Below are the volume per atom and density of 7 crystals of space group P4/mmm. These were computed, not measured. We used optB88-vdW as run in VASP 6.6.1. The mean atomic mass came from the formula alone, not from the calculations.

<table>
<tr><th>crystal</th><th>mean atomic mass (u)</th><th>volume per atom (Å³)</th><th>density (g/cm³)</th></tr>
<tr><td>HfPbSO2</td><td>90</td><td>17.5</td><td>8.54</td></tr>
<tr><td>Pb2TeS</td><td>144</td><td>31.4</td><td>7.59</td></tr>
<tr><td>Ba2HfTiO6</td><td>60</td><td>13.9</td><td>7.14</td></tr>
<tr><td>SnPb3S4</td><td>109</td><td>26.5</td><td>6.81</td></tr>
<tr><td>Ba2GaSbO6</td><td>56</td><td>13.7</td><td>6.81</td></tr>
<tr><td>Sr2GaSbO6</td><td>46</td><td>12.7</td><td>6.05</td></tr>
<tr><td>Ca2GaSbO6</td><td>37</td><td>12.1</td><td>5.03</td></tr>
</table>

The density was highest for HfPbSO2 (8.54 g/cm³) and lowest for Ca2GaSbO6 (5.03 g/cm³). A larger volume per atom generally went with a higher density. This was a tendency, not a strict rule. The tendency failed for SnPb3S4 and Ba2HfTiO6. SnPb3S4 had a larger volume per atom (26.5 Å³ against 13.9 Å³). But its density of 6.81 g/cm³ was lower than the 7.14 g/cm³ of Ba2HfTiO6. Mean atomic mass in u, divided by volume per atom in Å³, gives density. Times 1.6605, it comes out in g/cm³. The 3 crystals that contain gallium had a mean density of 5.96 g/cm³. The others averaged 7.52 g/cm³.